Maximum gap near the Fermi level and distance to the site's neighbours of point defects in crystals that contain sulfur

We ran PBEsol calculations in VASP 6.6.1 for 13 point defects in crystals that contain sulfur and report their maximum gap near the Fermi level and distance to the site's neighbours in the following table.

```
crystal     crystal structure                                          defect  max. gap near the Fermi level (eV)  mean distance to neighbours (Å)
La2SO2                  P-3m1  25% As, +3% biaxial strain in the (0001) plane                               1.946                            3.091
Zn4SeS3                 P-43m                      Mg-doped, cell of 32 atoms                               1.841                            2.448
Zn3SeS2                  Imm2                      Ga-doped, cell of 30 atoms                               1.448                            2.474
Zn2SeS                 P6_3mc                                         12.5% P                               1.390                            2.296
K2SnAs2S6                 P-3                                        16.7% Cl                               0.797                            2.824
Sb2S3                       –               Sn-doped, sheet, cell of 30 atoms                               0.790                            2.538
Cd2SeS                   P3m1                                        11.1% Cl                               0.601                            2.795
ZnCdSeS                  P3m1                      Cl-doped, cell of 36 atoms                               0.549                            2.724
WMoS4                       –                                 16.7% Bi, sheet                               0.514                            2.676
Cd4Se3S                 P-43m                      In-doped, cell of 32 atoms                               0.470                            2.611
MgZn5Te3S3               P3m1                      Se-doped, cell of 36 atoms                               0.451                            2.508
ReSeS                   F-43m                       N-doped, cell of 24 atoms                               0.356                            2.051
GeSeS                      Cc                                          25% Sb                               0.210                            2.714
```

La2SO2 with 25% As has the largest distance to the site's neighbours in the table, 3.091 Å, and N-doped ReSeS the smallest, 2.051 Å. The maximum gap near the Fermi level does not follow the distance to the site's neighbours in any clear way in this set. With 2.474 Å and 2.508 Å, Ga-doped Zn3SeS2 and Se-doped MgZn5Te3S3 are nearly equal in distance to the site's neighbours, yet the maximum gap near the Fermi level is 1.448 eV for Ga-doped Zn3SeS2 and 0.451 eV for Se-doped MgZn5Te3S3.